### Calculated values of minimum optical phonon frequency, volume per atom and Young's modulus across crystals of space group R3

Below we give the minimum optical phonon frequency, volume per atom and Young's modulus for 10 crystals of space group R3, as calculated with MACE-MPA-0 in MACE 0.3.16.

| crystal | min. optical phonon at Γ (cm⁻¹) | volume per atom (Å³) | Young's modulus (GPa) |
|---|---|---|---|
| ScInO3 | 129.8 | 13.35 | 166 |
| MnCo3Si3Pb | 102.8 | 13.04 | 141 |
| Ni4Si3Sn | 95.3 | 12.64 | 72 |
| LaRu2SbO6 | 88.0 | 12.62 | 97 |
| NiSbO3 | 108.1 | 12.17 | 153 |
| TiCd2GeO6 | 100.8 | 12.06 | 125 |
| Co3PdSi3Ge | 111.9 | 11.93 | 204 |
| Zr3Si3N8 | 112.7 | 11.92 | 168 |
| LuGa3O6 | 127.8 | 10.84 | 182 |
| Na3PH6O7 | 107.3 | 9.58 | 49 |

A higher Young's modulus mostly goes with a higher minimum optical phonon frequency in this set. The trend does not hold for Co3PdSi3Ge and ScInO3. Although the Young's modulus of Co3PdSi3Ge is higher (204 GPa against 166 GPa), its minimum optical phonon frequency is lower (111.9 cm⁻¹ against 129.8 cm⁻¹).